# Calculated bulk modulus, Debye temperature and minimum direct gap for crystals that contain cadmium

Below are bulk modulus, Debye temperature and minimum direct gap of 11 crystals that contain cadmium. All values were calculated with PBE in VASP.

```
crystal             bulk modulus (GPa)  elastic Debye temperature (K)  minimum direct gap (eV)
ZnCdSn2O6 (Cm)                     100                         405.07                     1.05
ZnCd3Te2Se2 (Cm)                    41                         180.48                     0.40
ZnCd3Te2Se2 (Cmm2)                  42                         181.71                     0.45
Li6CdCl8 (Fm-3m)                    27                         306.42                     4.18
Mg2Cd2TeSe3 (Cm)                    42                         196.93                     1.02
BeCd2Se2S (Imm2)                    55                         248.13                     1.07
ZnCdGe2O6 (R3)                      97                         391.10                     1.78
Zn2CdS3 (P3m1)                      62                         292.75                     1.39
ZnCdHgS3 (Cm)                       57                         225.83                     0.64
Zn2Cd2SeS3 (P3m1)                   57                         251.50                     1.08
MgCd2Te2S (Imm2)                    40                         183.55                     0.87
```

Li6CdCl8 has the largest minimum direct gap at 4.18 eV. ZnCd3Te2Se2 (Cm) has the smallest minimum direct gap at 0.40 eV. Minimum direct gap tends to be larger where Debye temperature is higher. ZnCdSn2O6 and Zn2CdS3 go against this: ZnCdSn2O6 has the higher Debye temperature (405.07 K against 292.75 K) but the smaller minimum direct gap (1.05 eV against 1.39 eV). Crystals that contain tellurium (4 of them) average 0.69 eV in minimum direct gap. The others average 1.60 eV.